### A table of crystals of space group P2/c: lattice parameter b, mean nearest-neighbour distance, density and lattice parameter c

For each of 10 crystals of space group P2/c, the table gives the lattice parameter b, mean nearest-neighbour distance, density and lattice parameter c, computed with PET-MAD-S 1.6+D3(BJ) using the UPET 0.3.1 code.

```json
[
  {"crystal": "YTaO4", "b (Å)": 5.42, "mean nearest-neighbour distance (Å)": 1.970, "density (g/cm³)": 7.6, "c (Å)": 5.2927},
  {"crystal": "AlAgW2O8", "b (Å)": 5.63, "mean nearest-neighbour distance (Å)": 1.859, "density (g/cm³)": 7.7, "c (Å)": 4.8651},
  {"crystal": "InAgW2O8", "b (Å)": 5.79, "mean nearest-neighbour distance (Å)": 1.894, "density (g/cm³)": 8.0, "c (Å)": 5.0328},
  {"crystal": "YScAlN3", "b (Å)": 6.33, "mean nearest-neighbour distance (Å)": 2.159, "density (g/cm³)": 5.0, "c (Å)": 5.5341},
  {"crystal": "ZrPtSe4", "b (Å)": 7.21, "mean nearest-neighbour distance (Å)": 2.564, "density (g/cm³)": 7.1, "c (Å)": 6.3926},
  {"crystal": "SnCl4", "b (Å)": 7.21, "mean nearest-neighbour distance (Å)": 2.396, "density (g/cm³)": 3.3, "c (Å)": 6.1878},
  {"crystal": "ZrCl4", "b (Å)": 7.34, "mean nearest-neighbour distance (Å)": 2.395, "density (g/cm³)": 2.8, "c (Å)": 6.2471},
  {"crystal": "TiBr4", "b (Å)": 7.60, "mean nearest-neighbour distance (Å)": 2.407, "density (g/cm³)": 4.1, "c (Å)": 6.3104},
  {"crystal": "ZrBr4", "b (Å)": 7.74, "mean nearest-neighbour distance (Å)": 2.549, "density (g/cm³)": 4.3, "c (Å)": 6.5685},
  {"crystal": "ZrI4", "b (Å)": 8.32, "mean nearest-neighbour distance (Å)": 2.780, "density (g/cm³)": 5.0, "c (Å)": 7.0670}
]
```

No crystal in the table has a lattice parameter c above that of ZrI4, which comes to 7.0670 Å, and none falls below that of AlAgW2O8, at 4.8651 Å. As a loose trend, the lattice parameter c is larger in those crystals whose mean nearest-neighbour distance is larger. The trend is not without exceptions. The mean nearest-neighbour distance of ZrPtSe4 is larger than that of ZrBr4, 2.564 Å compared with 2.549 Å, but the lattice parameter c of ZrPtSe4 is smaller: 6.3926 Å against 6.5685 Å.